# Volume per atom, minimum optical phonon frequency and formation energy for a set of crystals that contain copper

The volume per atom, minimum optical phonon frequency and formation energy of 11 crystals that contain copper are given in the table below. None of these values is measured: each was calculated with SevenNet-0 in SevenNet.

| crystal | volume per atom (Å³) | min. optical phonon at Γ (cm⁻¹) | formation energy (eV/atom) |
|---|---|---|---|
| Fe2Co3Cu3 (P4mm) | 11.42 | 107.30 | 0.1052 |
| V3Cu2 (I4/mmm) | 12.98 | 109.10 | 0.0634 |
| InCu4Au (F-43m) | 14.41 | 46.75 | −0.0025 |
| ZrHfCu6B (P4mm) | 13.46 | 65.67 | −0.0698 |
| CaCu2Sn2 (I4/mmm) | 21.71 | −58.75 | −0.2793 |
| Al6NiCu4Ru (P2/m) | 13.80 | −64.33 | −0.3207 |
| Y2CuPSe2 (I-4m2) | 29.18 | 31.85 | −1.0302 |
| Zn5CuO6 (P3m1) | 12.30 | 44.01 | −1.2914 |
| Gd2CuS4 (I4/mmm) | 20.68 | −107.98 | −1.3644 |
| KYCuO3 (Imm2) | 13.87 | −171.23 | −1.8880 |
| CaTiCuO4 (I4mm) | 11.14 | −262.83 | −2.1256 |

Looking at the minimum optical phonon frequency, the two ends of the range are V3Cu2 at 109.10 cm⁻¹ and CaTiCuO4 at −262.83 cm⁻¹. There is a general tendency for the minimum optical phonon frequency to be higher where the formation energy is higher. One exception concerns CaCu2Sn2 and Zn5CuO6. The formation energy is higher for CaCu2Sn2 (−0.2793 eV/atom) than for Zn5CuO6 (−1.2914 eV/atom), while the minimum optical phonon frequency of CaCu2Sn2, at −58.75 cm⁻¹, is lower than that of Zn5CuO6, at 44.01 cm⁻¹. Averaged over the 3 crystals that contain oxygen, the minimum optical phonon frequency is −130.02 cm⁻¹, compared with 16.20 cm⁻¹ for the rest. Negative values in this table should be read as imaginary phonon frequencies. Where one appears, the structure is not stable in the form considered.